**Ionisation energy, band gap and electron affinity of films with (110) faces, calculated values**

Below are 10 films with (110) faces with their ionisation energy, band gap and electron affinity. The values were calculated with HSE06@PBE, using GPAW 26.7.0. These values rest on structures relaxed with PBEsol.

```
crystal        crystal structure                     film  ionisation energy (eV)  band gap (eV)  electron affinity (eV)
SnO2(110)               I4_1/amd                    5.7 Å                   8.585            3.6                   4.988
InAlSb2(110)               I-42d                    6.7 Å                   5.029            0.6                   4.446
BAs(110)             zinc blende                   16.9 Å                   5.402            1.0                   4.368
Cd3Te2Se(110)                  –  14 Å, Se at the surface                   5.750            1.7                   4.057
Si3GeC2(110)              C222_1                    9.1 Å                   4.939            1.0                   3.986
Ga3AsP2(110)              Cmc2_1                   11.4 Å                   5.650            2.0                   3.626
CdTe(110)            zinc blende                   11.4 Å                   5.626            2.0                   3.584
MgO(110)                       –   7 Å, Mg at the surface                   5.932            3.5                   2.426
RbH(110)               rock salt                    4.2 Å                   3.990            3.2                   0.793
KF(110)                rock salt                    7.5 Å                   7.432            6.7                   0.768
```

Of the crystals in the table, KF(110) has the largest band gap, 6.7 eV, and InAlSb2(110) the smallest band gap, 0.6 eV. As a tendency, a larger band gap goes with a higher ionisation energy. Not every pair follows the tendency. RbH(110) has a larger band gap than BAs(110) (3.2 eV against 1.0 eV), yet its ionisation energy of 3.990 eV is lower than the 5.402 eV of BAs(110).